Crystals that contain indium: elastic constant C12, longitudinal speed of sound and estimated Vickers hardness

For 16 crystals that contain indium we calculated the elastic constant C12, longitudinal speed of sound and estimated Vickers hardness with PET-OMAD-S in UPET 0.3.1, and the results are gathered in the table below.

| crystal | structure | C12 (GPa) | longitudinal speed of sound (km/s) | estimated Vickers hardness (GPa) |
|---|---|---|---|---|
| Ga2In3Sb4As | R3m | 28.27 | 3.64 | 3.4 |
| Ga3InSb3As | P3m1 | 33.52 | 3.76 | 3.5 |
| In4SbAs2P | P-42m | 41.36 | 3.94 | 3.7 |
| GaIn5As6 | P31m | 41.54 | 3.99 | 3.8 |
| AlIn4As5 | R3m | 36.79 | 4.13 | 3.9 |
| AlIn3As4 | I-42m | 45.11 | 4.20 | 4.0 |
| GaIn2As3 | P3m1 | 36.81 | 4.09 | 4.1 |
| Al2GaIn3As6 | P3m1 | 40.04 | 4.43 | 4.4 |
| InP | zinc blende | 49.94 | 4.71 | 4.8 |
| AlGaIn2P4 | P3m1 | 52.64 | 5.36 | 5.2 |
| In6PN5 | P31m | 89.08 | 5.20 | 6.8 |
| AlIn5N6 | P3m1 | 109.10 | 5.72 | 8.0 |
| AlGaIn4N6 | P3m1 | 103.96 | 5.94 | 9.0 |
| Al3GaIn4N8 | P3m1 | 112.19 | 6.60 | 10.5 |
| GaInN2 | I-42d | 123.40 | 6.12 | 10.9 |
| AlGaInN3 | P3m1 | 104.91 | 6.89 | 11.8 |

GaInN2 shows the highest elastic constant C12 in this set, 123.40 GPa, and Ga2In3Sb4As the lowest, 28.27 GPa. As a rule of thumb for this table, a higher elastic constant C12 goes along with a higher longitudinal speed of sound, though not in every case. One exception to this is In4SbAs2P, which has a higher elastic constant C12 than AlIn4As5 (41.36 GPa against 36.79 GPa), yet its longitudinal speed of sound of 3.94 km/s is lower than the 4.13 km/s of AlIn4As5. Taken as a group, the 6 crystals that contain nitrogen have a mean elastic constant C12 of 107.11 GPa, the others one of 40.60 GPa. The calculations cannot confirm that all of these crystals can be produced, and some of them have so far existed only on paper.